**Results for crystals that contain nickel: density of states near the Fermi level, maximum atomic spin moment and degree of spin polarisation near the Fermi level**

Here we summarize PBE calculations in VASP of the density of states near the Fermi level, maximum atomic spin moment and degree of spin polarisation near the Fermi level for 15 crystals that contain nickel. The crystal structures were relaxed beforehand with PBEsol. Only the mean atomic mass is not a calculated result. It is obtained from the chemical formula.

| crystal | DOS within 0.2 eV of the Fermi level (states/eV per atom) | max. spin moment of an atom (μB) | mean atomic mass (u) | degree of spin polarisation (%) |
|---|---|---|---|---|
| Ti4Co5Ni (P4/mmm) | 1.1 | 0.5 | 54.5 | 19.52 |
| Fe2CoNi2 (R-3m) | 1.1 | 2.4 | 57.6 | 57.51 |
| FeCoNi (Imm2) | 1.1 | 2.5 | 57.8 | 69.31 |
| MnCoNi6 (R-3m) | 1.3 | 3.2 | 58.3 | 39.27 |
| MnCoNi6 (P4/mmm) | 1.1 | 3.3 | 58.3 | 62.11 |
| Mn4Zn5Ni (Cmmm) | 0.6 | 2.7 | 60.5 | 56.42 |
| CoNi6Pd (P4/mmm) | 1.4 | 1.8 | 64.7 | 74.81 |
| Co2Ni2Pd (R-3m) | 1.2 | 1.8 | 68.3 | 73.03 |
| Fe2Ni5Pt (P4/mmm) | 0.8 | 2.9 | 75.0 | 61.78 |
| CoNi6Pt (P4/mmm) | 1.4 | 1.8 | 75.8 | 72.35 |
| TlFeNiS2 (I-4m2) | 0.6 | 1.6 | 76.6 | 44.72 |
| CoNiRu2 (Cm) | 1.3 | 1.0 | 79.9 | 17.96 |
| NiPd (P4/mmm) | 1.6 | 0.8 | 82.6 | 74.18 |
| Fe2Ni3Pt3 (Pmmm) | 0.9 | 3.1 | 109.1 | 52.62 |
| Ni3Pd2Pt3 (Pmmm) | 1.6 | 0.7 | 121.8 | 44.68 |

We see no clear trend linking the density of states near the Fermi level to the degree of spin polarisation near the Fermi level in this set. The degree of spin polarisation near the Fermi level spans from 17.96 % for CoNiRu2 to 74.81 % for CoNi6Pd. The mean degree of spin polarisation near the Fermi level is 66.67 % for the 4 crystals that contain palladium and 50.32 % for all others.